This brief covers 13 point defects in crystals that contain palladium. Their outward shift of the neighbours and maximum shift of a host atom were calculated with MEAM, run in LAMMPS 22 Jul 2025.

| crystal | crystal structure | defect | mean outward shift of neighbours (Å) | max. shift of a host atom (Å) |
|---|---|---|---|---|
| FePd3 | Cu3Au type | Pd-on-Fe antisite, cell of 32 atoms | 0.0 | 0.006 |
| NiPd | C2/m | Pd-on-Ni antisite (next to 5 Ni and 7 Pd), cell of 24 atoms | 0.0 | 0.042 |
| CuPd7 | Fm-3m | Pd vacancy (next to 2 Cu and 10 Pd), cell of 31 atoms | 0.0 | 0.074 |
| Cu3Pd | P4/mmm | Pd-on-Cu antisite (site 2 of 2), −2% biaxial strain in the (001) plane, cell of 32 atoms | 0.0 | 0.064 |
| Al3Pd5 | Pbam | Pd vacancy (next to 5 Al and 7 Pd), cell of 31 atoms | 0.0 | 0.116 |
| Al3Pd2 | P-3m1 | Al-on-Pd antisite, cell of 30 atoms | 0.0 | 0.270 |
| Pd | hcp | Pd vacancy, cell of 35 atoms | 0.0 | 0.026 |
| CoPd | R-3m | Pd-on-Co antisite, cell of 32 atoms | 0.0 | 0.027 |
| Y3Pd4 | R-3 | Pd vacancy (site 1 of 3), cell of 27 atoms | -0.1 | 0.174 |
| Cu7Pd | Pmmm | Cu-on-Pd antisite, cell of 32 atoms | 0.0 | 0.061 |
| Ni2Pd | CdI2 type | Pd vacancy, cell of 26 atoms | 0.0 | 0.047 |
| CuPd | CsCl type | Cu vacancy, cell of 31 atoms | -0.1 | 0.053 |
| TiPd3 | Cu3Au type | Ti-on-Pd antisite, cell of 32 atoms | 0.0 | 0.058 |

Of all the entries, the Al-on-Pd antisite in Al3Pd2 has the largest maximum shift of a host atom, at 0.270 Å. The smallest maximum shift of a host atom, 0.006 Å, is found for the Pd-on-Fe antisite in FePd3. In this table the outward shift of the neighbours and the maximum shift of a host atom show no clear relation.